### Net spin moment per atom and degree of spin polarisation near the Fermi level computed for crystals that contain antimony

For 8 crystals that contain antimony I have put together the net spin moment per atom and degree of spin polarisation near the Fermi level below. None of these numbers are measured. They come from LDA calculations run in SIESTA. The structures were not relaxed with the same method. That step had been done with PBE beforehand.

```
crystal     structure  net moment per atom (μB)  degree of spin polarisation (%)
CoAgSnSb       Pmn2_1                     0.027                                8
Ba2VSbO6       P4/mmm                     0.124                               72
Ni3Sb            R-3m                     0.193                               59
FeSb2            Pnnm                     0.301                               67
FeAgSnSb       Pmn2_1                     0.510                               43
FeSb        NiAs type                     0.674                               47
Mn3Ni3SbP2        P-6                     0.773                               53
CrSb        NiAs type                     1.392                               29
```

Knowing the net spin moment per atom of a crystal here tells you little about its degree of spin polarisation near the Fermi level. Ba2VSbO6 has the highest degree of spin polarisation near the Fermi level in the table, at 72 %. The lowest degree of spin polarisation near the Fermi level belongs to CoAgSnSb, at 8 %.